Films that contain silicon: calculated work function and surface energy

This table covers 15 films that contain silicon. The columns give work function and surface energy, calculated with PBEsol using GPAW 26.7.0.

\begin{tabular}{lrrrr}
\hline
crystal & crystal structure & film & work function (eV) & surface energy (J/m²) \\
\hline
Pt2Si(100) & I4/mmm & 7.9 Å & 5.28 & 1.823 \\
IrSi(001) & Pnma & 6.3 Å & 4.97 & 2.420 \\
CoIrSi2(001) & P2\_1 & 4.6 Å & 4.84 & 1.779 \\
TaNiSi(110) & half-Heusler & 9.9 Å & 4.81 & 2.047 \\
CoSi(001) & P2\_13 & 4.4 Å & 4.73 & 2.196 \\
NiPdSiGe(110) & Pmm2 & 9.3 Å & 4.71 & 0.907 \\
ZrTaIr2Si2(100) & Pmn2\_1 & 5.8 Å & 4.62 & 2.920 \\
ZrCuSiAs(100) & P4/nmm & 7.3 Å & 4.60 & 1.815 \\
NbWSi4(100) & C2/m & 8.0 Å & 4.29 & 2.332 \\
NbWMoSi6(100) & Fmm2 & 4.6 Å & 4.27 & 2.308 \\
LaNiPtSi2(100) & I4mm & 8.3 Å & 4.17 & 1.466 \\
Ti2SiC(100) & Imm2 & 7.3 Å & 4.14 & 2.285 \\
NbSi2(0001) & P6\_422 & 11.0 Å & 4.13 & 2.534 \\
CePt2Si2(100) & P4/nmm & 8.4 Å & 4.11 & 1.559 \\
CsFe2SiAs(100) & I4mm & 5.5 Å & 2.72 & 0.879 \\
\hline
\end{tabular}

No clear pattern links the work function to the surface energy in this set. Of all entries, Pt2Si(100) has the largest work function (5.28 eV). CsFe2SiAs(100) has the smallest (2.72 eV).